Change in volume per atom and distance to the site's neighbours calculated for point defects in crystals that contain tellurium

For 15 point defects in crystals that contain tellurium, the change in volume per atom and distance to the site's neighbours are given in the following table. The values were obtained from calculations with PET-OMat-S in UPET.

| crystal | crystal structure | defect | change in volume (%) | mean distance to neighbours (Å) |
|---|---|---|---|---|
| Sc3Te3N | P-62m | Si-doped, cell of 28 atoms | 2.33 | 2.69 |
| Cd4TeSeS2 | I-42m | P-doped, cell of 32 atoms | -1.87 | 2.51 |
| Zn3Cd3TeS5 | P3m1 | Al-doped, cell of 36 atoms | 0.49 | 2.35 |
| Hg4TeSe3 | P3m1 | In-doped, cell of 32 atoms | 0.37 | 2.79 |
| ZnCdTe2 | P3m1 | 11.1% In | 0.43 | 2.84 |
| Mg4TeSe3 | P-43m | Cl-doped, cell of 32 atoms | 0.48 | 2.76 |
| PdTe2 | CdI2 type | Cu-doped, cell of 27 atoms | -0.67 | 2.74 |
| Mg3ZnTe4 | P-43m | Al-doped, cell of 32 atoms | -0.41 | 2.68 |
| Mg6TeSeS4 | P3 | 16.7% Ag | 1.49 | 2.59 |
| Zn5Te4S | R3m | Ga-doped, cell of 40 atoms | 0.98 | 2.72 |
| Ge2TeSe | R3m | As-doped, cell of 28 atoms | -1.90 | 2.84 |
| Cd3TeSeS | P3m1 | Ga-doped, cell of 36 atoms | -0.54 | 2.52 |
| Hg4Te3Se | P-43m | In-doped, cell of 32 atoms | 0.48 | 2.82 |
| CdPbTeSe | R3m | Sb-doped, +3% biaxial strain in the (0001) plane, cell of 28 atoms | 0.85 | 3.18 |
| SrAlGaTe4 | I222 | Cs-doped, cell of 28 atoms | 4.94 | 3.76 |

From these values, no clear connection between distance to the site's neighbours and change in volume per atom can be drawn.